**Table of work function and surface energy for films with (10-11) faces**

Below are work function and surface energy of 7 films with (10-11) faces, all computed with PBE using Quantum ESPRESSO.

| crystal | crystal structure | film | work function (eV) | surface energy (J/m²) |
|---|---|---|---|---|
| In(10-11) | R-3m | 5.8 Å | 3.96 | 0.3 |
| Al4Ni(10-11) | R-3m | 9.8 Å | 4.04 | 1.1 |
| Sn4P3(10-11) | R-3m | 6.9 Å | 4.42 | 0.5 |
| Te(10-11) | P3_121 | 11.6 Å | 5.19 | 0.5 |
| AlCo(10-11) | R-3m | 4.7 Å | 4.49 | 1.3 |
| LaAl2Pb2(10-11) | P-3m1 | 3.6 Å | 3.79 | 0.6 |
| Al(10-11) | P6_3/mmc | 7.8 Å | 4.06 | 0.9 |

The surface energy spans from 0.3 J/m² for In(10-11) to 1.3 J/m² for AlCo(10-11). Here the surface energy and the work function are not clearly related. Crystals that contain aluminium (4 in all) average 1.0 J/m² in surface energy, against 0.4 J/m² for the remaining ones.